### Crystals that contain tin: calculated volume per atom, density and formation energy

The following table gives volume per atom, density and formation energy for 9 crystals that contain tin. The values were obtained with PBE, as implemented in ABINIT. Only the chemical formula is needed for the mean atomic mass, so it is not a result of the calculations.

| crystal | structure | volume per atom (Å³) | density (g/cm³) | formation energy (eV/atom) | mean atomic mass (u) |
|---|---|---|---|---|---|
| Si7Sn | P-43m | 22.1 | 2.960 | 0.08 | 39.4 |
| SnO2 | P6_222 | 23.1 | 3.604 | -1.19 | 50.2 |
| Si2GeSn | P3m1 | 24.9 | 4.119 | 0.14 | 61.9 |
| SiGe5Sn2 | P3m1 | 26.4 | 4.942 | 0.07 | 78.6 |
| TiSnO3 | cubic perovskite | 12.3 | 5.805 | -2.17 | 42.9 |
| SnTe | WC type | 32.9 | 6.218 | -0.16 | 123.2 |
| Ba2ZrSnO6 | Fm-3m | 14.9 | 6.489 | -2.72 | 58.1 |
| SnC | wurtzite | 16.4 | 6.603 | 0.76 | 65.4 |
| SnPb3 | Fm-3m | 31.2 | 9.842 | 0.04 | 185.1 |

SnPb3 shows the highest density in the table, 9.842 g/cm³, while Si7Sn shows the lowest, 2.960 g/cm³. In general, the density is higher where the mean atomic mass is higher. SiGe5Sn2 does not follow this tendency: its mean atomic mass is higher than that of Ba2ZrSnO6 (78.6 u compared with 58.1 u), yet its density is lower (4.942 g/cm³ compared with 6.489 g/cm³). The lower density of SiGe5Sn2 comes from its volume per atom of 26.4 Å³, compared with 14.9 Å³ for Ba2ZrSnO6. This outweighs its heavier atoms. Si2GeSn is also an exception: its mean atomic mass is higher than that of TiSnO3 (61.9 u against 42.9 u), yet its density is lower (4.119 g/cm³ against 5.805 g/cm³). Density is mean atomic mass over volume per atom, so the larger volume per atom of Si2GeSn (24.9 Å³, against 12.3 Å³ for TiSnO3) makes it the less dense crystal even though its atoms are heavier.